For 11 crystals that contain scandium, the table gives the effective electron mass and band gap. These are calculated values, obtained with PBE in CP2K. The geometries used here come from an earlier relaxation with PBEsol, not with the method that produced the tabulated values. Unlike the other columns, the mean atomic mass comes from the formula alone and needs no calculation.

\begin{tabular}{lrrrr}
\hline
crystal & structure & electron mass (mₑ) & band gap (eV) & mean atomic mass (u) \\
\hline
Sc3AlO6 & Cm & 1.6 & 3.7 & 25.78 \\
ScAl2GaO6 & I-42m & 0.7 & 2.3 & 26.46 \\
MgScGaO4 & R3m & 0.4 & 3.3 & 29.00 \\
ScAl2Cu3O6 & C2/m & 0.7 & 2.0 & 32.13 \\
ScGa3O6 & R-3 & 0.3 & 3.5 & 35.01 \\
YScO3 & P3m1 & 1.0 & 3.7 & 36.37 \\
ScAl2BiO6 & R3 & 0.6 & 2.8 & 40.39 \\
ScInO3 & R32 & 0.4 & 2.9 & 41.55 \\
Y2Sc2InN5 & R3m & 0.3 & 0.6 & 45.26 \\
Y3ScGa4In4N12 & P3m1 & 0.2 & 1.3 & 50.75 \\
LuScTa2O8 & P2 & 1.7 & 4.1 & 59.15 \\
\hline
\end{tabular}

At 4.1 eV, LuScTa2O8 tops the table in band gap, while Y2Sc2InN5 sits at the bottom with 0.6 eV. As a rough rule in this set, the larger the band gap, the larger the effective electron mass, with some pairs breaking the pattern.

There are exceptions, ScGa3O6 among them. Its band gap (3.5 eV) is larger than that of ScAl2Cu3O6 (2.0 eV), while its effective electron mass (0.3 mₑ) is smaller than that of ScAl2Cu3O6 (0.7 mₑ). A further case is MgScGaO4 compared with ScAl2GaO6: MgScGaO4 has a larger band gap, 3.3 eV against 2.3 eV, but an effective electron mass that is smaller, 0.4 mₑ against 0.7 mₑ.